The following 6 films with (10-10) faces were calculated with PW91, using SIESTA. For each crystal the table shows the electron affinity, minimum direct gap, mean nearest-neighbour distance and ionisation energy.

\begin{tabular}{lrrrrrr}
\hline
crystal & crystal structure & film & electron affinity (eV) & minimum direct gap (eV) & mean nearest-neighbour distance (Å) & ionisation energy (eV) \\
\hline
BaNaP(10-10) & P-62m & 6.8 Å & 1.25 & 0.64 & 3.024 & 1.894 \\
Zn3TeS2(10-10) & – & 10 Å, Te at the surface & 3.35 & 0.89 & 2.382 & 4.236 \\
KAgBr2(10-10) & P-3m1 & 7.3 Å & 3.00 & 2.61 & 2.966 & 5.516 \\
ZnO(10-10) & wurtzite & 11.2 Å & 4.85 & 1.11 & 1.949 & 5.954 \\
ZnS(10-10) & – & 10 Å, S at the surface & 3.58 & 2.49 & 2.302 & 6.073 \\
Rb2SnF6(10-10) & P-3m1 & 10.7 Å & 2.42 & 4.91 & 2.225 & 7.288 \\
\hline
\end{tabular}

- Crystals with a larger mean nearest-neighbour distance mostly have a lower ionisation energy, though this is a tendency and not a strict rule.
- KAgBr2(10-10) and Zn3TeS2(10-10) go against this trend. KAgBr2(10-10) has the larger mean nearest-neighbour distance of the two (2.966 Å against 2.382 Å), yet its ionisation energy (5.516 eV) is higher than that of Zn3TeS2(10-10) (4.236 eV).
- BaNaP(10-10) has the largest mean nearest-neighbour distance in the table (3.024 Å), and ZnO(10-10) the smallest (1.949 Å).